## Density, formation energy and mean nearest-neighbour distance of crystals that contain lithium: calculated values

Calculations with WC in SIESTA 5.4.2 gave the density, formation energy and mean nearest-neighbour distance shown below for 11 crystals that contain lithium.

| crystal | structure | density (g/cm³) | formation energy (eV/atom) | mean nearest-neighbour distance (Å) |
|---|---|---|---|---|
| Na2Li | P-3m1 | 0.9 | 0.039 | 3.373 |
| NaLiTe2 | P3m1 | 4.2 | −0.672 | 2.992 |
| Li3AlGa2O6 | C2/m | 4.5 | −2.351 | 1.996 |
| LiTiS2 | P-3m1 | 3.2 | −1.670 | 2.476 |
| Li2Br3 | R-3c | 3.7 | −1.308 | 2.608 |
| LiAg | I4_1/amd | 6.1 | −0.209 | 2.758 |
| LiScRu2O6 | I-42m | 5.4 | −1.725 | 1.996 |
| LiHg2Bi | Heusler | 11.0 | −0.191 | 3.115 |
| LiAlGe | P4/nmm | 3.2 | −0.257 | 2.631 |
| Li3Ag | P6_3/mmc | 3.3 | −0.141 | 2.772 |
| Na5LiS6 | Amm2 | 2.0 | −0.983 | 2.506 |

Sorting by density gives no clear ordering of the formation energy. Averaged over the 3 crystals that contain sodium, the density is 2.4 g/cm³. Over the remaining crystals it is 5.0 g/cm³. Of all entries, LiHg2Bi has the highest density (11.0 g/cm³). The lowest belongs to Na2Li (0.9 g/cm³).